**Minimum direct gap, effective hole mass and formation energy of crystals that contain indium, as calculated**

Each row is one of 19 crystals that contain indium, and the columns give the minimum direct gap, effective hole mass and formation energy. The numbers are calculated, using PBEsol as implemented in VASP.

| crystal | minimum direct gap (eV) | hole mass (mₑ) | formation energy (eV/atom) |
|---|---|---|---|
| Lu2ScInN4 (I-4m2) | 0.536 | 0.3 | −1.421 |
| AlGaIn4P6 (P3m1) | 0.645 | 0.2 | −0.263 |
| AlGaIn2As2P2 (Pmm2) | 0.648 | 0.1 | −0.293 |
| ScGa3In2N6 (P3m1) | 0.673 | 0.5 | −0.540 |
| AlInAu2S4 (P222_1) | 0.735 | 1.0 | −0.439 |
| InCu2BTe4 (I-4) | 0.755 | 0.2 | −0.002 |
| AlGa2In2N5 (Imm2) | 0.878 | 0.3 | −0.524 |
| AlIn4P5 (I-4m2) | 0.958 | 0.2 | −0.267 |
| AlIn3P4 (P3m1) | 1.042 | 0.2 | −0.271 |
| Sc4AlIn3N8 (Pm) | 1.242 | 0.5 | −1.093 |
| AlGa2InP4 (P-4m2) | 1.350 | 0.2 | −0.379 |
| Sc2In2BN5 (R3m) | 1.370 | 0.7 | −0.434 |
| ScIn3Cd2O8 (R-3m) | 1.498 | 1.3 | −1.860 |
| In2S3 (Cc) | 1.550 | 0.6 | −0.555 |
| BaHfIn2O6 (P4/mmm) | 1.734 | 0.7 | −1.866 |
| LaScAlInO6 (I-4) | 1.890 | 1.1 | −2.902 |
| ScInC3N6 (R3c) | 2.697 | 1.2 | −0.402 |
| ScInSiGeO7 (P1) | 3.331 | 2.0 | −2.490 |
| Rb2KInF6 (Fm-3m) | 5.463 | 2.1 | −2.734 |

Of all the crystals here, InCu2BTe4 has the highest formation energy, at −0.002 eV/atom, and LaScAlInO6 has the lowest, at −2.902 eV/atom. As a rough pattern, crystals with a higher formation energy tend to have a smaller effective hole mass, though not every pair follows it.

One pair that breaks the pattern is ScInC3N6 and Lu2ScInN4. The formation energy of ScInC3N6 is −0.402 eV/atom and that of Lu2ScInN4 is −1.421 eV/atom, yet the effective hole mass of ScInC3N6, 1.2 mₑ, is larger than the 0.3 mₑ of Lu2ScInN4. Averaged over the 4 crystals that contain oxygen, the formation energy is −2.280 eV/atom. Over the remaining crystals it is −0.641 eV/atom.